Crystals that contain selenium: mean nearest-neighbour distance, density and formation energy

What follows is a table of 13 crystals that contain selenium. The mean nearest-neighbour distance, density and formation energy in it were calculated at the PET-OMat-S level with UPET 0.3.1.

| crystal | structure | mean nearest-neighbour distance (Å) | density (g/cm³) | formation energy (eV/atom) |
|---|---|---|---|---|
| Mg5Se3S2 | I-4m2 | 2.53 | 2.8 | -1.311 |
| Mg6Se5S | Cm | 2.54 | 3.0 | -1.276 |
| Mg2TeSe | I-42d | 2.66 | 3.5 | -1.057 |
| Mg2HgSeS2 | P3m1 | 2.52 | 4.2 | -0.924 |
| Rb5AgSe3 | P-62m | 3.10 | 3.3 | -0.846 |
| Cd10Te3Se5S2 | Pm | 2.68 | 5.3 | -0.559 |
| SnPb6Se7 | I4/mmm | 3.08 | 7.6 | -0.547 |
| ZnPb2Se3 | Immm | 2.83 | 7.5 | -0.468 |
| Zn2CdHgTe2Se2 | Pc | 2.58 | 6.0 | -0.459 |
| CdHgSeS | R3m | 2.61 | 6.2 | -0.378 |
| ZnSe2 | Pa-3 | 2.49 | 5.7 | -0.327 |
| OsSe2 | Pa-3 | 2.50 | 10.6 | -0.174 |
| PbSe2 | Fd-3m | 2.86 | 6.7 | -0.033 |

In this set, OsSe2 has the highest density, 10.6 g/cm³, and Mg5Se3S2 the lowest, 2.8 g/cm³. As a rough rule, crystals with a higher density here also tend to have a higher formation energy, though not in every case.

For SnPb6Se7 and ZnSe2, the density is 7.6 g/cm³ and 5.7 g/cm³, and the formation energy is -0.547 eV/atom and -0.327 eV/atom. Here the crystal with the higher density has the lower formation energy, against the tendency. A further case is ZnPb2Se3 against CdHgSeS. With 7.5 g/cm³ against 6.2 g/cm³, ZnPb2Se3 has the higher density, but its formation energy is lower: -0.468 eV/atom against -0.378 eV/atom. The 4 crystals that contain magnesium have a mean density of 3.4 g/cm³, and the rest have a mean of 6.5 g/cm³.